We report the band gap, electron affinity and ionisation energy of 7 films with (100) faces that contain oxygen. All values were computed with PBE in CP2K. The crystal structures were relaxed beforehand with PBEsol.

| crystal | crystal structure | film | band gap (eV) | electron affinity (eV) | ionisation energy (eV) |
|---|---|---|---|---|---|
| TaAlO4(100) | C2/m | 5.8 Å | 4.43 | 3.2 | 7.675 |
| ZrTiO4(100) | C2/m | 12.2 Å | 3.37 | 3.8 | 7.193 |
| TiO2(100) | P4_2/mnm | 6.9 Å | 2.13 | 5.6 | 7.770 |
| RbAuO2(100) | Cmcm | 9.4 Å | 1.09 | 2.4 | 3.495 |
| In2O3(100) | Pbcn | 4.0 Å | 0.94 | 5.2 | 6.127 |
| GeSnO4(100) | Cmmm | 9.7 Å | 0.49 | 7.5 | 7.974 |
| PbO2(100) | Pbcn | 10.1 Å | 0.18 | 7.6 | 7.776 |

The band gap spans from 0.18 eV for PbO2(100) to 4.43 eV for TaAlO4(100). Crystals with a larger band gap tend to have a smaller electron affinity. The trend is not strict. The trend does not hold for ZrTiO4(100) and RbAuO2(100). ZrTiO4(100) has a band gap of 3.37 eV, which is larger than the 1.09 eV of RbAuO2(100). Its electron affinity of 3.8 eV is still larger than the 2.4 eV of RbAuO2(100).